Using the unnamed code with r2SCAN, the minimum direct gap, mean nearest-neighbour distance and density were calculated for 15 crystals of space group Pmm2, and the results are gathered in the table.

```
crystal       minimum direct gap (eV)  mean nearest-neighbour distance (Å)  density (g/cm³)
Cs2Sn2Br3Cl3                    1.137                                 2.96             3.74
BaTi2PbO6                       2.645                                 2.03             6.86
TiSnPb2O6                       2.715                                 2.05             8.49
Al2In4AsP5                      1.560                                 2.48             4.23
Al5GaSb6                        1.438                                 2.67             4.41
Ba2SrTi3O9                      2.712                                 2.08             5.70
Ba2ZrTiO6                       3.204                                 2.14             6.05
SrHgPBr                         1.147                                 2.78             5.37
Al5GaAs6                        1.782                                 2.46             3.96
Ga2SbAs                         0.350                                 2.54             5.43
Sr2ZrTiO6                       3.345                                 2.09             5.13
ScTaPb2O6                       3.269                                 2.04             8.89
SrCaHf2O6                       4.615                                 2.14             6.92
SrHf2PbO6                       3.953                                 2.15             8.76
Al5GaP6                         1.897                                 2.37             2.63
```

- The minimum direct gap spans from 0.350 eV for Ga2SbAs up to 4.615 eV for SrCaHf2O6.
- There is a general trend for the minimum direct gap to be smaller where the mean nearest-neighbour distance is larger.
- Still, there are departures from the trend, such as SrHf2PbO6 and BaTi2PbO6. Here SrHf2PbO6 has the larger mean nearest-neighbour distance, at 2.15 Å against 2.03 Å, while its minimum direct gap is larger, at 3.953 eV against 2.645 eV.
- SrCaHf2O6 and TiSnPb2O6 also go against the tendency. With 2.14 Å, SrCaHf2O6 has the larger mean nearest-neighbour distance of the two (TiSnPb2O6: 2.05 Å), but its minimum direct gap of 4.615 eV is larger than the 2.715 eV found for TiSnPb2O6.
- The 8 crystals that contain oxygen have a mean minimum direct gap of 3.307 eV, compared with 1.330 eV for the rest.
- When a single element is replaced by the next heavier member of its group, the minimum direct gap decreases each time (Al5GaP6 1.897 eV, Al5GaAs6 1.782 eV, Al5GaSb6 1.438 eV).